We report the minimum direct gap, mean nearest-neighbour distance, maximum zone-centre phonon frequency without LO shift and electronic permittivity of 9 crystals of space group P4_2/mnm, calculated at the r2SCAN level with the unnamed code.

| crystal | minimum direct gap (eV) | mean nearest-neighbour distance (Å) | max. phonon at Γ, no LO shift (cm⁻¹) | electronic relative permittivity |
|---|---|---|---|---|
| ZnSe | 2.01 | 2.43 | 228.58 | 6.0 |
| TiO2 | 2.22 | 1.95 | 811.92 | 7.0 |
| MgTe | 3.09 | 2.78 | 277.19 | 4.7 |
| MgSe | 3.29 | 2.55 | 316.48 | 4.1 |
| CdF2 | 3.57 | 2.21 | 463.49 | 2.4 |
| ZrO2 | 4.13 | 2.10 | 777.55 | 4.7 |
| ZnF2 | 4.28 | 2.02 | 521.57 | 2.4 |
| MgF2 | 8.07 | 1.98 | 517.56 | 2.0 |
| BeO | 8.12 | 1.61 | 996.61 | 2.9 |

A larger minimum direct gap is, for the most part, accompanied by a lower electronic permittivity. ZrO2 and MgSe run counter to this tendency. The minimum direct gap of ZrO2 (4.13 eV) exceeds that of MgSe (3.29 eV), whereas the electronic permittivity of ZrO2 (4.7) is higher than that of MgSe (4.1).

Among the 3 crystals that contain fluorine, the mean electronic permittivity is 2.3. The remaining crystals have a mean of 4.9. The electronic permittivity is highest for TiO2, at 7.0, and lowest for MgF2, at 2.0.